# Calculated volume per atom, band gap and density for crystals of space group I-4m2

The following 13 crystals of space group I-4m2 were calculated with TPSS in VASP. The table gives their volume per atom, band gap and density. The mean atomic mass is computed from the formula and is not an output of the calculations.

```
crystal      volume per atom (Å³)  band gap (eV)  mean atomic mass (u)  density (g/cm³)
Ga3B2N5                     9.117           2.74                    30            5.479
Al2Ga3N5                   11.178           2.43                    33            4.949
Si5Ge                      20.746           0.61                    36            2.842
NbSi2BiO8                  11.833           0.98                    41            5.684
TaSi2BiO8                  11.697           1.71                    48            6.792
AlGa2As2N                  18.738           0.00                    55            4.878
AlGa2As3                   23.282           0.92                    65            4.650
Al2InAs3                   25.040           1.13                    66            4.350
BaGaCuP2                   20.514           0.00                    67            5.384
MnSe                       24.589           1.54                    67            4.521
Cd4HgS5                    26.339           0.83                    81            5.110
In3SbP2                    29.335           0.00                    88            4.983
CsNaPdI2Br4                35.431           0.54                    93            4.352
```

In general, a larger volume per atom goes with a higher mean atomic mass in this table. Si5Ge is an exception to this: its volume per atom is larger than that of TaSi2BiO8 (20.746 Å³ against 11.697 Å³), yet its mean atomic mass is lower (36 u against 48 u).

The tendency also fails for AlGa2As3 relative to BaGaCuP2. The volume per atom of AlGa2As3 is larger (23.282 Å³ compared with 20.514 Å³), whereas its mean atomic mass is lower, with 65 u compared with 67 u. The volume per atom is almost equal for Si5Ge and BaGaCuP2, at 20.746 Å³ and 20.514 Å³. Their mean atomic mass differs clearly, with 36 u against 67 u.